Calculations with r2SCAN in the unnamed plane-wave code gave the mean nearest-neighbour distance and basal-plane phonon-limited resistivity at 300 K shown here. The set covers 10 crystals of two elements. Mean atomic mass comes from the formula, not from the calculations.

```json
[
  {"crystal": "TaSb2", "structure": "I4/mcm", "mean nearest-neighbour distance (Å)": 2.90, "basal-plane phonon-limited resistivity at 300 K (μΩ cm)": 47, "mean atomic mass (u)": 141.49},
  {"crystal": "W3N", "structure": "P6_322", "mean nearest-neighbour distance (Å)": 2.09, "basal-plane phonon-limited resistivity at 300 K (μΩ cm)": 56, "mean atomic mass (u)": 141.38},
  {"crystal": "Cu5Pt3", "structure": "R-3m", "mean nearest-neighbour distance (Å)": 2.62, "basal-plane phonon-limited resistivity at 300 K (μΩ cm)": 8, "mean atomic mass (u)": 112.87},
  {"crystal": "VSb2", "structure": "I4/mcm", "mean nearest-neighbour distance (Å)": 2.83, "basal-plane phonon-limited resistivity at 300 K (μΩ cm)": 57, "mean atomic mass (u)": 98.15},
  {"crystal": "AlRu5", "structure": "P-62m", "mean nearest-neighbour distance (Å)": 2.66, "basal-plane phonon-limited resistivity at 300 K (μΩ cm)": 66, "mean atomic mass (u)": 88.72},
  {"crystal": "Ni3Sn", "structure": "P6_3/mmc", "mean nearest-neighbour distance (Å)": 2.54, "basal-plane phonon-limited resistivity at 300 K (μΩ cm)": 17, "mean atomic mass (u)": 73.70},
  {"crystal": "TiGa", "structure": "P4/mmm", "mean nearest-neighbour distance (Å)": 2.79, "basal-plane phonon-limited resistivity at 300 K (μΩ cm)": 12, "mean atomic mass (u)": 58.80},
  {"crystal": "ReO3", "structure": "ReO3 type", "mean nearest-neighbour distance (Å)": 1.87, "basal-plane phonon-limited resistivity at 300 K (μΩ cm)": 6, "mean atomic mass (u)": 58.55},
  {"crystal": "LiPd", "structure": "WC type", "mean nearest-neighbour distance (Å)": 2.61, "basal-plane phonon-limited resistivity at 300 K (μΩ cm)": 2, "mean atomic mass (u)": 56.68},
  {"crystal": "Ni2Si", "structure": "I4/mmm", "mean nearest-neighbour distance (Å)": 2.28, "basal-plane phonon-limited resistivity at 300 K (μΩ cm)": 6, "mean atomic mass (u)": 48.49}
]
```

Top of the range in basal-plane phonon-limited resistivity at 300 K: AlRu5, 66 μΩ cm. Bottom: LiPd, 2 μΩ cm. A higher basal-plane phonon-limited resistivity at 300 K usually goes with a higher mean atomic mass in this table. Not all pairs follow the trend. AlRu5 has a higher basal-plane phonon-limited resistivity at 300 K than TaSb2 (66 μΩ cm vs. 47 μΩ cm). Its mean atomic mass is lower, though: 88.72 u vs. 141.49 u. Basal-plane phonon-limited resistivity at 300 K: 56 μΩ cm for W3N, 57 μΩ cm for VSb2. Mean atomic mass: 141.38 u and 98.15 u. Close in the first, clearly apart in the second.